## Table of band gap, shear modulus and bulk modulus for crystals of space group P3m1

We ran PBE calculations in VASP 6.6.1 for 16 crystals of space group P3m1. The table shows the resulting band gap, shear modulus and bulk modulus.

```
crystal	band gap (eV)	shear modulus (GPa)	bulk modulus (GPa)
ZnHgSe2	0.0	17.74	47.24
Zn5CdSeS5	1.2	27.96	63.29
Ga3As2P	0.5	43.87	65.36
Zn4Te3Se	0.6	22.63	45.93
ZnCd3Te2Se2	0.2	13.62	40.19
GaIn2Sb2N	0.0	19.71	48.34
YAl2InN4	1.4	45.34	139.54
GaBP2	0.4	78.77	102.94
MgHgSe2	0.3	14.31	43.52
InAgPCl	0.8	16.75	41.95
GaIn2P3	0.4	35.34	63.28
Zn3Te2Se	0.5	23.64	47.09
GaBPN	0.4	116.79	155.05
GaAgO2	0.0	20.24	87.85
Al2Ga4As3P3	0.8	43.91	70.52
TiWC	0.0	123.33	241.44
```

As a rule, a higher bulk modulus comes with a higher shear modulus. There may be exceptions. Compare GaAgO2 (bulk modulus 87.85 GPa, shear modulus 20.24 GPa) with GaIn2P3 (bulk modulus 63.28 GPa, shear modulus 35.34 GPa). GaAgO2 has the higher bulk modulus, yet the lower shear modulus. ZnHgSe2 and Zn4Te3Se are also an exception. ZnHgSe2 has the higher bulk modulus (47.24 GPa against 45.93 GPa). But its shear modulus is lower: 17.74 GPa against 22.63 GPa. Band gaps from PBE are usually smaller than measured ones. These calculations do not show whether all of these crystals can be made. Some exist only on paper.